This brief covers 12 crystals that contain selenium. Their mean nearest-neighbour distance and effective electron mass, as listed in the table, were calculated with PBEsol in VASP.

\begin{tabular}{lrrr}
\hline
crystal & structure & mean nearest-neighbour distance (Å) & electron mass (mₑ) \\
\hline
BiSbTe2Se2 & C2/m & 2.7084 & 0.2 \\
BaSeS & Cc & 2.5823 & 0.3 \\
Mg4Te2SeS & Pmm2 & 2.5806 & 0.2 \\
LiIn2AgSe4 & I-4 & 2.5582 & 0.1 \\
Zn2Cd2Te2SeS & Amm2 & 2.5100 & 0.1 \\
MgCdSeS & Pc & 2.4941 & 0.2 \\
Mg3Hg3SeS5 & P31m & 2.4928 & 0.1 \\
Zn5TeSe4 & Imm2 & 2.4576 & 0.1 \\
Sn4TeSeS6 & C2 & 2.4548 & 0.3 \\
Zn8Se3S5 & P3m1 & 2.3421 & 0.1 \\
Si3GeP4SeO & P1 & 2.0812 & 0.3 \\
Li2HSeCl & Imma & 2.0153 & 0.5 \\
\hline
\end{tabular}

The mean nearest-neighbour distance and the effective electron mass of these crystals do not appear to be related in any systematic way. A close agreement in mean nearest-neighbour distance between BaSeS (2.5823 Å) and LiIn2AgSe4 (2.5582 Å) is not reflected in their effective electron mass, which is 0.3 mₑ for BaSeS and 0.1 mₑ for LiIn2AgSe4.